We calculated the change in volume per atom and distance to the site's neighbours of 10 point defects in crystals that contain aluminium with GFN1-xTB. The runs were done in tblite 0.8.0. The table below collects the results.

| crystal | crystal structure | defect | change in volume (%) | mean distance to neighbours (Å) |
|---|---|---|---|---|
| GaAlP2 | Cm | 12.5% Zn | 0.5 | 2.523 |
| Al5Ga3AsP7 | R3m | Zn-doped, cell of 48 atoms | 0.3 | 2.529 |
| Al4GaAs5 | Imm2 | S-doped, cell of 30 atoms | 0.6 | 2.447 |
| Al3GaAsP3 | Cm | Mg-doped, −1% biaxial strain in the (001) plane, cell of 32 atoms | 0.3 | 2.484 |
| AlGa2As2P | I-4m2 | Zn-doped, cell of 30 atoms | 0.9 | 2.548 |
| AlGa2As3 | I-4m2 | Si-doped, −1.2% biaxial strain in the (001) plane, cell of 30 atoms | 0.6 | 2.347 |
| AlP | zinc blende | 12.5% Te | 4.7 | 2.756 |
| Al4SbAs2P | P-42m | N-doped, cell of 64 atoms | -1.5 | 2.024 |
| AlGa4As5 | Imm2 | Sn-doped, cell of 30 atoms | 1.1 | 2.697 |
| Al4Ga4As5P3 | Pm | Si-doped, cell of 32 atoms | 0.1 | 2.334 |

In most cases, the crystals with a larger distance to the site's neighbours also have a larger change in volume per atom. The trend does not hold for Zn-doped Al5Ga3AsP7 and S-doped Al4GaAs5. Zn-doped Al5Ga3AsP7 has a distance to the site's neighbours of 2.529 Å, which is larger than the 2.447 Å of S-doped Al4GaAs5. Its change in volume per atom of 0.3 % is still smaller than the 0.6 % of S-doped Al4GaAs5. Among these crystals, the distance to the site's neighbours is largest for AlP with 12.5% Te (2.756 Å). It is smallest for N-doped Al4SbAs2P (2.024 Å).